## Calculated isotopically pure lattice thermal conductivity at 300 K, lattice parameter a and refractive index of crystals of space group P6_3mc

Below are PBEsol values of isotopically pure lattice thermal conductivity at 300 K, lattice parameter a and refractive index for 7 crystals of space group P6_3mc, all calculated with VASP 6.6.1.

```
crystal  lattice thermal conductivity at 300 K, single isotopes (W/(m K))  a (Å)  long-wavelength refractive index
ZnBeS2                                                               30.1   3.60                             2.386
ZnS                                                                  39.1   3.79                             2.456
CaAlPO                                                               11.2   3.79                             2.470
CaAlAsO                                                               7.7   3.89                             2.584
MgS                                                                  24.1   4.01                             2.029
MgZnSe2                                                              10.5   4.08                             2.447
LiMgSb                                                                3.0   4.65                             3.304
```

LiMgSb sits at the bottom of the isotopically pure lattice thermal conductivity at 300 K range with 3.0 W/(m K), and ZnS at the top with 39.1 W/(m K). In most cases, the higher the isotopically pure lattice thermal conductivity at 300 K, the smaller the lattice parameter a.

Exceptions exist. One is ZnS, whose isotopically pure lattice thermal conductivity at 300 K of 39.1 W/(m K) is higher than the 30.1 W/(m K) of ZnBeS2, while its lattice parameter a of 3.79 Å is larger than the 3.60 Å of ZnBeS2. Averaged over the 3 crystals that contain sulfur, the isotopically pure lattice thermal conductivity at 300 K is 31.1 W/(m K), against 8.1 W/(m K) for the rest.